**Computed maximum atomic spin moment and gap between filled and empty levels for point defects in crystals that contain oxygen**

This table gives calculated values, not measured ones: the maximum atomic spin moment and gap between filled and empty levels of 13 point defects in crystals that contain oxygen, obtained with DSH in the unnamed code. Before these calculations, we relax all crystal structures with r2SCAN.

| crystal | crystal structure | defect | max. spin moment of an atom (μB) | gap between filled and empty levels (eV) |
|---|---|---|---|---|
| TiZnO3 | R3c | Bi-doped, cell of 40 atoms | 0.16 | 1.45 |
| MgAl2O4 | spinel | Ge-doped, cell of 56 atoms | 0.30 | 2.82 |
| SrTa2O6 | P4/mmm | Ta vacancy, cell of 35 atoms | 0.34 | 4.07 |
| Ag2SO3 | P2_1/c | Ga-doped, cell of 48 atoms | 0.35 | 1.70 |
| ScTaO4 | P2/c | 25% Hf | 0.44 | 1.04 |
| InGaZnO4 | R3m | Na-doped, cell of 49 atoms | 0.57 | 1.15 |
| ZnO | R3m | Zn vacancy (site 1 of 4), cell of 31 atoms | 0.65 | 1.65 |
| MgO2 | Pa-3 | Br-doped, cell of 48 atoms | 0.68 | 5.99 |
| ZrO2 | Pca2_1 | 12.5% Ca | 0.72 | 2.05 |
| CdSnO3 | R-3 | N-doped, cell of 40 atoms | 0.77 | 3.20 |
| WO3 | P4/nmm | 25% Hf | 1.15 | 0.89 |
| GeNi2O4 | spinel | Pb-doped, cell of 28 atoms | 1.82 | 2.74 |
| LiNbO3 | R3c | Ru-doped, cell of 40 atoms | 1.87 | 4.19 |

We find no clear link between the gap between filled and empty levels and the maximum atomic spin moment in this set.